The table below lists the distance to the site's neighbours and density of states near the Fermi level of 18 point defects in crystals that contain palladium, all calculated with r2SCAN in the unnamed plane-wave code.

```
crystal       crystal structure                                         defect  mean distance to neighbours (Å)  DOS within 0.4 eV of the Fermi level (states/eV per atom)
AlPd                      P2_13                     Ga-doped, cell of 32 atoms                            2.618                                                       0.26
LiMnPd2                 Heusler                     Bi-doped, cell of 32 atoms                            2.757                                                       0.30
PdPt3Si4                     Pm                     Ga-doped, cell of 32 atoms                            2.656                                                       0.23
Ti2Pd                    I4/mmm                                       11.1% Pt                            2.727                                                       0.68
Cu5Au2Pd                 P4/mmm                     Mg-doped, cell of 32 atoms                            2.677                                                       0.27
CuAg2Pd3Sn2                Pmm2                                         25% As                            2.832                                                       0.38
PdTe                  NiAs type                     Se-doped, cell of 32 atoms                            2.765                                                       0.50
NiPdGe                   P4/nmm                                         25% Fe                            2.618                                                       0.34
Cu3Pd                      R-3m  25% Zn, −1% biaxial strain in the (111) plane                            2.557                                                       0.27
Pd2Si                     P-62m                     Ga-doped, cell of 27 atoms                            2.644                                                       0.24
TaPd3                    I4/mmm                     Au-doped, cell of 36 atoms                            2.804                                                       0.37
LaPd2Sb2                 P4/nmm                                       12.5% Ge                            2.492                                                       0.41
V3Pd                      Pm-3n                     Au-doped, cell of 32 atoms                            2.699                                                       1.28
Au2PdSn3                   R-3c                     Ni-doped, cell of 24 atoms                            2.709                                                       0.36
PdTe2                 CdI2 type                                        16.7% I                            2.841                                                       0.52
Zr3Hf3Pd2Si8                 Pm                                       6.25% Al                            2.775                                                       0.36
PdSe2                      Pa-3                                       12.5% Sb                            2.622                                                       0.52
Ni4PdPt2                    R3m                                       6.25% Al                            2.616                                                       0.81
```

As far as this table goes, the density of states near the Fermi level doesn't follow the distance to the site's neighbours in any consistent way. NiPdGe with 25% Fe and Ni4PdPt2 with 6.25% Al have nearly the same distance to the site's neighbours (2.618 Å and 2.616 Å), but clearly different values of density of states near the Fermi level: 0.34 states/eV per atom and 0.81 states/eV per atom. The distance to the site's neighbours ranges from 2.492 Å for LaPd2Sb2 with 12.5% Ge up to 2.841 Å for PdTe2 with 16.7% I.